Point defects in crystals that contain magnesium: maximum atomic spin moment and gap between filled and empty levels

In this section we turn to 7 point defects in crystals that contain magnesium, whose maximum atomic spin moment and gap between filled and empty levels were calculated with HSEsol using VASP 6.6.1 and are set out in the table below. Before these calculations were made, the structures had been relaxed with a different method, r2SCAN.

| crystal | crystal structure | defect | max. spin moment of an atom (μB) | gap between filled and empty levels (eV) |
|---|---|---|---|---|
| Mg2ZnO3 | P-3m1 | 16.7% N | 0.6 | 0.00 |
| MgZn3O4 | P3m1 | 16.7% Ag | 0.6 | 0.00 |
| RbMgBO3 | P6_3/mmc | Rb vacancy, cell of 35 atoms | 0.1 | 0.03 |
| MgZn2CdO4 | R3m | Cd vacancy, cell of 31 atoms | 0.6 | 0.99 |
| MgZnO2 | Pmc2_1 | Ag-doped, cell of 32 atoms | 0.4 | 1.21 |
| MgSnN2 | R3m | Mg-on-Sn antisite, cell of 28 atoms | 0.9 | 0.57 |
| MgZnSiO4 | Imma | Zn vacancy, cell of 27 atoms | 0.2 | 0.00 |

If one sets the maximum atomic spin moment against the gap between filled and empty levels, no consistent pattern emerges for these crystals.